For this report, the elastic constant C33 and mean nearest-neighbour distance of 11 crystals of space group P-3m1 were calculated with PET-OMAD-S using UPET 0.3.1, and the results are collected in the following table.

| crystal | C33 (GPa) | mean nearest-neighbour distance (Å) |
|---|---|---|
| Ta4W5 | 340 | 2.721 |
| Ta2NbC3 | 430 | 2.214 |
| ZnPtGe2 | 211 | 2.543 |
| CaMg2As2 | 82 | 2.720 |
| Ti2MoN3 | 405 | 2.102 |
| CuAu5Sn6 | 153 | 2.749 |
| CuAu2Sn3 | 153 | 2.699 |
| Ga2PdSi2 | 109 | 2.478 |
| TaMo3N4 | 698 | 2.155 |
| ZnPtSn2 | 164 | 2.654 |
| Ta5NbC6 | 440 | 2.217 |

In most cases, the crystals with a larger mean nearest-neighbour distance are the ones whose elastic constant C33 is lower, so the two properties tend to change in opposite directions. Not all crystals fit this pattern, as the case of Ta4W5 and Ga2PdSi2 shows: the mean nearest-neighbour distance of Ta4W5 is larger (2.721 Å against 2.478 Å), while its elastic constant C33 is higher (340 GPa against 109 GPa). The elastic constant C33 ranges from 82 GPa for CaMg2As2, which has the lowest elastic constant C33, up to 698 GPa for TaMo3N4, which has the highest elastic constant C33.